Here are 6 crystals that contain zirconium with their volume per atom and formation energy. The values come from r2SCAN calculations run in the unnamed code. Mean atomic mass comes from the formula alone, not from the calculations.

| crystal | mean atomic mass (u) | volume per atom (Å³) | formation energy (eV/atom) |
|---|---|---|---|
| Zr2GaSb3 (P-4m2) | 102.9 | 22.6 | -0.66 |
| ZrHfTa2O8 (Pmmm) | 63.3 | 12.3 | -3.21 |
| Zr2Si3Ge5 (I-4m2) | 63.0 | 24.3 | 0.23 |
| ZrTiMo2Si4 (Pmm2) | 55.4 | 15.7 | -0.32 |
| ZrNb3CN3 (Amm2) | 53.0 | 11.3 | -1.22 |
| ZrGeO4 (C2/m) | 38.0 | 13.0 | -2.67 |

Of all the crystals here, ZrNb3CN3 has the smallest volume per atom, 11.3 Å³, and Zr2Si3Ge5 the largest, 24.3 Å³. Crystals with a larger volume per atom mostly have a higher formation energy as well, though not in every case. This does not hold for Zr2GaSb3 and ZrTiMo2Si4, though: the volume per atom of Zr2GaSb3 is larger (22.6 Å³ compared with 15.7 Å³), yet its formation energy is lower than that of ZrTiMo2Si4 (-0.66 eV/atom compared with -0.32 eV/atom).